Calculated ionisation energy and band gap of films that contain oxygen

We report calculated ionisation energy and band gap for 13 films that contain oxygen. Calculations used PBE in VASP. Geometries were taken from a preceding PBEsol relaxation.

```
crystal          crystal structure    film  ionisation energy (eV)  band gap (eV)
AlHO2(010)                    Pnma   4.3 Å                    8.49           3.91
HfSiO4(110)               I4_1/amd   7.0 Å                    7.84           4.31
TiSiO4(100)                   Cmmm   6.2 Å                    7.77           3.17
TiO2(10-11)                 P3_121   3.9 Å                    7.42           2.65
ZrO2(101)                 P4_2/nmc  11.8 Å                    6.76           3.67
GaInO3(100)                   C2/m   6.4 Å                    6.74           2.03
ZrSi3O8(010)                  Cmmm   9.5 Å                    6.62           2.31
In2O3(0001)                   R-3c  19.3 Å                    6.34           1.22
LiAlO2(001)               P4_12_12   6.3 Å                    6.34           3.89
Li3Al2GaO6(010)               C2/m  12.8 Å                    5.97           3.46
MgZnO2(010)                     Cm   8.2 Å                    5.65           2.10
Ta2O5(010)                    Cmmm  19.5 Å                    5.57           0.97
Rh2O3(0001)                   R-3c   6.9 Å                    4.86           0.31
```

A higher ionisation energy is mostly accompanied by a larger band gap. Compared with LiAlO2(001), TiO2(10-11) has a higher ionisation energy (7.42 eV against 6.34 eV), while its band gap is smaller (2.65 eV against 3.89 eV). Another exception concerns GaInO3(100) and Li3Al2GaO6(010). Although GaInO3(100) has the higher ionisation energy of the two (6.74 eV against 5.97 eV), the band gap of GaInO3(100) is smaller (2.03 eV against 3.46 eV). The ionisation energy of AlHO2(010), 8.49 eV, is the maximum of the set. The minimum, 4.86 eV, belongs to Rh2O3(0001).